## Calculated volume per atom and density of crystals of two elements

The calculations used BLYP+D3 as implemented in GPAW. They were carried out for 11 crystals of two elements. The table gives the resulting volume per atom and density. Mean atomic masses come from the formulas alone. No calculation was needed for them.

| crystal | mean atomic mass (u) | volume per atom (Å³) | density (g/cm³) |
|---|---|---|---|
| GaN (wurtzite) | 41.87 | 12.0 | 5.8 |
| SnO2 (P4_2/mnm) | 50.24 | 12.5 | 6.7 |
| MoP (WC type) | 63.46 | 14.6 | 7.2 |
| SiO2 (R32) | 20.03 | 16.4 | 2.0 |
| ZnS (wurtzite) | 48.72 | 19.6 | 4.1 |
| TaS2 (CdI2 type) | 81.69 | 19.9 | 6.8 |
| GaP (wurtzite) | 50.35 | 21.5 | 3.9 |
| HfS2 (CdI2 type) | 80.87 | 22.8 | 5.9 |
| ZrSe2 (CdI2 type) | 83.06 | 26.7 | 5.2 |
| SnSe2 (CdI2 type) | 92.22 | 28.1 | 5.5 |
| CdSe (wurtzite) | 95.69 | 28.7 | 5.5 |

The volume per atom and the mean atomic mass tend to rise together. This holds for most, though not necessarily all, entries. SiO2 does not fit this pattern when set beside SnO2. Its volume per atom is larger, 16.4 Å³ against 12.5 Å³. Its mean atomic mass is lower, 20.03 u against 50.24 u. ZnS and TaS2 have nearly the same volume per atom, 19.6 Å³ and 19.9 Å³. Their mean atomic masses differ clearly, 48.72 u against 81.69 u.